# Films that contain palladium and their calculated mean nearest-neighbour distance, work function and surface energy

For this part of the work we calculated the mean nearest-neighbour distance, work function and surface energy of 17 films that contain palladium, using PBEsol as implemented in VASP, and the results are collected in the table below.

```
crystal,crystal structure,film,mean nearest-neighbour distance (Å),work function (eV),surface energy (J/m²)
AgAu3Pd2(100),C2/m,11.6 Å,2.801,5.3,1.209
Pd2Pt3(100),C2/m,12.0 Å,2.692,5.3,1.884
NbPd3(100),I4/mmm,5.8 Å,2.679,4.7,2.445
PdSb2(111),Pa-3,11.2 Å,2.665,4.4,1.015
PdPtTe2(11-20),P-3m1,6.3 Å,2.653,4.7,0.581
Ti2ZnPd(110),P4/mmm,4.5 Å,2.643,4.6,1.796
BaPd2As2(100),I4/mmm,6.7 Å,2.642,3.7,0.829
PdSb(11-20),NiAs type,4.1 Å,2.608,4.3,0.746
HfPdSi(001),Pnma,11.3 Å,2.547,4.0,2.640
LiGaPd2(110),Heusler,6.3 Å,2.516,4.1,1.226
Ni2Pd(001),C2/c,6.3 Å,2.486,5.2,1.946
PdSe2(001),Pa-3,6.2 Å,2.465,5.0,0.320
Pd4Se(001),P-42_1c,8.5 Å,2.445,4.8,1.421
NiPdGe2(100),Pmn2_1,7.0 Å,2.366,4.6,1.465
NiPdSi2(010),Pmc2_1,17.5 Å,2.326,4.4,2.020
PdSeS(001),P2_1/c,5.6 Å,2.236,5.0,0.664
CdPdO3(010),Cc,7.1 Å,1.958,6.2,0.517
```

The largest mean nearest-neighbour distance in the table belongs to AgAu3Pd2(100) (2.801 Å), and the smallest to CdPdO3(010) (1.958 Å). No consistent trend links the mean nearest-neighbour distance to the surface energy across these crystals.